The table below lists the electron affinity, mean nearest-neighbour distance and minimum direct gap of 10 films that contain zinc. All values were calculated with PBEsol in Quantum ESPRESSO.

| crystal | crystal structure | film | electron affinity (eV) | mean nearest-neighbour distance (Å) | minimum direct gap (eV) |
|---|---|---|---|---|---|
| ZnCdO2(11-20) | R3m | 10.1 Å | 5.1 | 1.9773 | 0.665 |
| ZnSiP2(11-20) | R3m | 7.5 Å | 4.8 | 2.2224 | 0.857 |
| MgZnCdO3(100) | Imm2 | 6.7 Å | 4.5 | 1.9547 | 1.097 |
| Zn5Te4Se(100) | I-4 | 9.5 Å | 3.9 | 2.4901 | 1.349 |
| ZnCdSe2(11-20) | R3m | 8.3 Å | 4.2 | 2.4536 | 1.565 |
| Zn3Hg2SeS4(11-20) | R3m | 7.9 Å | 4.4 | 2.3277 | 1.566 |
| Mg2ZnCdO4(110) | P4mm | 11.0 Å | 3.6 | 2.0974 | 1.803 |
| ZnS(10-10) | wurtzite | 6.6 Å | 3.6 | 2.2421 | 2.368 |
| Zn3Cd2S5(11-20) | R3m | 3.9 Å | 3.6 | 2.2823 | 2.581 |
| ZnCl2(010) | Pna2_1 | 15.6 Å | 4.0 | 2.2317 | 3.531 |

The electron affinity and the minimum direct gap tend to run in opposite directions here. Where the electron affinity is larger, the minimum direct gap is mostly smaller. ZnCl2(010) and Mg2ZnCdO4(110) show an exception. The electron affinity is larger for ZnCl2(010) (4.0 eV, against 3.6 eV for Mg2ZnCdO4(110)), yet the minimum direct gap of ZnCl2(010) is larger: 3.531 eV against 1.803 eV. Of the crystals listed, ZnCl2(010) has the largest minimum direct gap, at 3.531 eV, and ZnCdO2(11-20) has the smallest minimum direct gap, at 0.665 eV.